## Calculated volume per atom, density and density of states near the Fermi level of crystals that contain niobium

For 11 crystals that contain niobium, I calculated the volume per atom, density and density of states near the Fermi level with PBEsol in VASP. The results are in the table below. The mean atomic mass in the table is not a result of the calculations. It follows directly from the formula.

| crystal | structure | volume per atom (Å³) | mean atomic mass (u) | density (g/cm³) | DOS within 0.2 eV of the Fermi level (states/eV per atom) |
|---|---|---|---|---|---|
| Hf3Nb3SnSb | R3 | 19.387 | 131.8 | 11.291 | 1.254 |
| NbWMo2 | C2/m | 15.886 | 117.2 | 12.247 | 0.451 |
| TaNb2Mo3 | P4/mmm | 16.299 | 109.1 | 11.116 | 0.584 |
| TaNbWC3 | P3m1 | 10.729 | 82.3 | 12.735 | 0.394 |
| NbZn2Fe | P4/mmm | 13.918 | 69.9 | 8.337 | 0.551 |
| ZrNbSnPbO6 | Imm2 | 13.874 | 60.6 | 7.253 | 0.270 |
| Nb4Al2CN | P-3m1 | 14.054 | 56.5 | 6.670 | 0.403 |
| NbCrMoN3 | Imm2 | 9.675 | 47.1 | 8.092 | 0.459 |
| NbVSiC | R3m | 12.628 | 46.0 | 6.047 | 0.903 |
| NbMoO4 | Cmmm | 11.252 | 42.1 | 6.219 | 0.582 |
| ZrNbSi2N4 | Cmmm | 10.652 | 37.0 | 5.774 | 0.392 |

- Of the crystals in the table, Hf3Nb3SnSb has the largest volume per atom, at 19.387 Å³, and NbCrMoN3 has the smallest volume per atom, at 9.675 Å³.
- The mean atomic mass and the volume per atom tend to rise together: crystals with a higher mean atomic mass mostly show a larger volume per atom.
- An exception can be seen in TaNbWC3, whose mean atomic mass (82.3 u) is higher than that of Nb4Al2CN (56.5 u), while its volume per atom (10.729 Å³) is smaller than that of Nb4Al2CN (14.054 Å³).